**Density, product of resistivity and mean free path and volume per atom of crystals of space group P4/mmm**

Here are 9 crystals of space group P4/mmm. For each one the table gives the density, product of resistivity and mean free path and volume per atom. These are calculated values, from PBEsol runs in GPAW.

```
crystal  density (g/cm³)  resistivity × mean free path (×10⁻¹⁶ Ω m²)  volume per atom (Å³)
LiCu                4.67                                         8.2                  12.5
AlGaNi2             7.49                                         7.3                  11.9
NbWSi4              7.74                                        21.9                  13.9
TlCd               10.59                                         7.8                  24.8
AgPb               11.46                                        10.8                  22.8
AgRh               11.55                                         6.0                  15.1
CuPt3              18.98                                         5.0                  14.2
Pt3Rh              19.43                                         3.8                  14.7
Pt3Ir              21.80                                         4.5                  14.8
```

The largest product of resistivity and mean free path belongs to NbWSi4, with 21.9 ×10⁻¹⁶ Ω m². The smallest product of resistivity and mean free path belongs to Pt3Rh, with 3.8 ×10⁻¹⁶ Ω m². Compare the product of resistivity and mean free path with the density. In most cases the crystal whose product of resistivity and mean free path is larger has the lower density. AgPb is an exception. Its product of resistivity and mean free path is larger than that of AlGaNi2 (10.8 ×10⁻¹⁶ Ω m² against 7.3 ×10⁻¹⁶ Ω m²). Yet its density is higher: 11.46 g/cm³ against 7.49 g/cm³. The same happens with NbWSi4 and LiCu. Of the two, NbWSi4 has the larger product of resistivity and mean free path: 21.9 ×10⁻¹⁶ Ω m² as against 8.2 ×10⁻¹⁶ Ω m². But the density of NbWSi4 is higher than that of LiCu, at 7.74 g/cm³ as against 4.67 g/cm³. For the 3 crystals that contain platinum, the product of resistivity and mean free path averages 4.4 ×10⁻¹⁶ Ω m². For all the others it averages 10.3 ×10⁻¹⁶ Ω m².